### Crystals that contain ruthenium: calculated density and mean nearest-neighbour distance

For 11 crystals that contain ruthenium, we calculated the density and mean nearest-neighbour distance using revTPSS as implemented in VASP, and the results are collected here. The mean atomic mass is not a calculated result but follows directly from the formula.

| crystal | structure | density (g/cm³) | mean nearest-neighbour distance (Å) | mean atomic mass (u) |
|---|---|---|---|---|
| Co3RuSi8 | C2/m | 5.34 | 2.300 | 41.88 |
| Ni3RuSi2Ge2 | Pm | 7.76 | 2.334 | 59.82 |
| Ru4Si3Ge | R3 | 8.84 | 2.404 | 70.15 |
| RuSi | CsCl type | 8.68 | 2.523 | 64.58 |
| Al2CuRu | P4mm | 6.93 | 2.549 | 54.64 |
| Al2Ru | Fddd | 6.25 | 2.570 | 51.68 |
| ZrRuAs | P-62m | 9.15 | 2.597 | 89.07 |
| PtRu2W | Amm2 | 16.91 | 2.623 | 145.26 |
| TiRu | CsCl type | 8.64 | 2.649 | 74.47 |
| IrRu4W | Amm2 | 15.68 | 2.655 | 130.06 |
| ScRu | CsCl type | 7.52 | 2.757 | 73.01 |

At the two ends of the mean nearest-neighbour distance range sit ScRu, with 2.757 Å, and Co3RuSi8, with 2.300 Å. As a general tendency, the mean atomic mass is higher in crystals whose mean nearest-neighbour distance is larger. The trend does not hold for Al2Ru and Ru4Si3Ge. Although Al2Ru has the larger mean nearest-neighbour distance (2.570 Å versus 2.404 Å), its mean atomic mass of 51.68 u is lower than the 70.15 u of Ru4Si3Ge. Likewise, ScRu combines a larger mean nearest-neighbour distance than PtRu2W (2.757 Å compared with 2.623 Å) with a mean atomic mass that is lower (73.01 u compared with 145.26 u). For TiRu and IrRu4W, the mean nearest-neighbour distance is almost the same (2.649 Å and 2.655 Å), while the mean atomic mass differs markedly (74.47 u and 130.06 u).